## Computed surface energy and density of states near the Fermi level for films with (001) faces

The following table gives calculated values of surface energy and density of states near the Fermi level for 9 films with (001) faces. The calculations were carried out in GPAW at the PBEsol level.

| crystal | crystal structure | film | surface energy (J/m²) | DOS within 0.2 eV of the Fermi level (states/eV per atom) |
|---|---|---|---|---|
| ZrNbP(001) | Pnma | 8.2 Å | 2.31 | 0.58 |
| YAs(001) | rock salt | 23.0 Å | 0.77 | 0.11 |
| ZnPt(001) | P2_13 | 7.3 Å | 1.48 | 0.37 |
| Ti2VC3(001) | Immm | 18.0 Å | 3.75 | 0.35 |
| CaBi2(001) | Cmcm | 6.8 Å | 0.71 | 0.96 |
| SnSb(001) | rock salt | 12.2 Å | 0.35 | 0.52 |
| NbPt2(001) | Immm | 12.7 Å | 2.60 | 0.88 |
| NiB(001) | Cmcm | 10.4 Å | 2.81 | 0.28 |
| CoRh(001) | P2/m | 6.3 Å | 2.27 | 1.50 |

Sorting the crystals by surface energy does not bring their density of states near the Fermi level into any recognizable order. The density of states near the Fermi level spans a range from 0.11 states/eV per atom for YAs(001) up to 1.50 states/eV per atom for CoRh(001).